The minimum optical phonon frequency, volume per atom and density given here for 9 crystals of four elements were calculated, with PBEsol as the method and the unnamed code as the code.

\begin{tabular}{lrrrr}
\hline
crystal & structure & min. optical phonon at Γ (cm⁻¹) & volume per atom (Å³) & density (g/cm³) \\
\hline
Zr2HfTiS8 & I-42m & -36 & 19.761 & 4.66 \\
Ga2In3As2P3 & R3m & 37 & 24.320 & 4.96 \\
Sr2TiSnO6 & I4/m & -38 & 12.469 & 5.83 \\
Sr4TaRhO8 & C2/m & -121 & 13.940 & 6.49 \\
TiAlCuRh & P4mm & 130 & 13.642 & 7.34 \\
ZrTiMoN3 & Imm2 & -114 & 10.297 & 7.45 \\
TiRu2MoN4 & P3m1 & -145 & 9.799 & 8.51 \\
HgPbTeS & P4/mmm & -56 & 26.874 & 8.77 \\
TaCr3CN3 & P3m1 & 148 & 8.715 & 9.31 \\
\hline
\end{tabular}

In this table, the minimum optical phonon frequency and the density show no clear relation. The minimum optical phonon frequency ranges from -145 cm⁻¹ for TiRu2MoN4 to 148 cm⁻¹ for TaCr3CN3. A negative phonon frequency in this table should be read as an imaginary frequency. Its presence means the structure, as it stands, is not a stable one.